### Calculated density of states near the Fermi level and work function of films with (110) faces that contain nitrogen

Below are density of states near the Fermi level and work function of 9 films with (110) faces that contain nitrogen, all computed with PBEsol using VASP 6.6.1. The geometries come from an earlier PBE relaxation.

\begin{tabular}{lrrrr}
\hline
crystal & crystal structure & film & DOS within 0.2 eV of the Fermi level (states/eV per atom) & work function (eV) \\
\hline
Hf3TiC2N2(110) & P4mm & 11.4 Å & 0.2 & 3.12 \\
Hf3CN2(110) & I4/mmm & 11.4 Å & 0.2 & 2.69 \\
Ti2CN(110) & P4/mmm & 4.3 Å & 0.4 & 3.39 \\
TiN(110) & rock salt & 9.0 Å & 0.4 & 3.15 \\
TiNbCN(110) & P4/mmm & 6.6 Å & 0.4 & 3.45 \\
HfN(110) & rock salt & 12.8 Å & 0.5 & 3.80 \\
ZrN(110) & rock salt & 6.5 Å & 0.5 & 3.02 \\
Sc2CN(110) & P4/mmm & 9.2 Å & 0.5 & 4.20 \\
WMoN(110) & P2/m & 7.4 Å & 0.7 & 4.15 \\
\hline
\end{tabular}

Values of work function run from 2.69 eV (Hf3CN2(110)) up to 4.20 eV (Sc2CN(110)). Broadly, a crystal with a higher density of states near the Fermi level also has a larger work function. One case against the tendency is ZrN(110) versus Ti2CN(110): density of states near the Fermi level 0.5 states/eV per atom against 0.4 states/eV per atom, but work function 3.02 eV against 3.39 eV, so the work function of ZrN(110) is smaller.